**Ionisation energy, minimum direct gap and electron affinity of films that contain nitrogen**

In this section we compare 10 films that contain nitrogen. With r2SCAN in VASP 6.6.1, we calculate their ionisation energy, minimum direct gap and electron affinity, which the table lists. For the geometry, we rely on a prior relaxation with PBE.

| crystal | crystal structure | film | ionisation energy (eV) | minimum direct gap (eV) | electron affinity (eV) |
|---|---|---|---|---|---|
| Al2PN(11-20) | P3m1 | 8.7 Å | 5.272 | 1.53 | 3.741 |
| Sc3Al2InN6(11-20) | – | 9 Å, In at the surface | 3.871 | 0.83 | 3.196 |
| YSc5N6(100) | C2/m | 6.9 Å | 3.872 | 0.60 | 3.269 |
| Sc3AlN4(11-20) | R-3m | 7.8 Å | 3.479 | 0.58 | 2.902 |
| B2PN(11-20) | P3m1 | 8.7 Å | 4.854 | 1.28 | 3.738 |
| YSc2In2N5(110) | C2/m | 9.4 Å | 4.101 | 0.93 | 3.174 |
| ScAlN2(110) | P4/mmm | 4.3 Å | 3.669 | 1.44 | 2.228 |
| Ga3As2N(100) | Imm2 | 7.6 Å | 5.459 | 1.48 | 3.978 |
| GaN(110) | zinc blende | 9.6 Å | 5.999 | 1.88 | 4.199 |
| LuN(001) | rock salt | 11.8 Å | 3.479 | 0.63 | 2.853 |

Most crystals follow one pattern here: the higher the ionisation energy, the larger the minimum direct gap. Compared with ScAlN2(110), YSc5N6(100) goes against the trend. It has a higher ionisation energy, 3.872 eV instead of 3.669 eV, and still its minimum direct gap of 0.60 eV is smaller than the 1.44 eV of ScAlN2(110).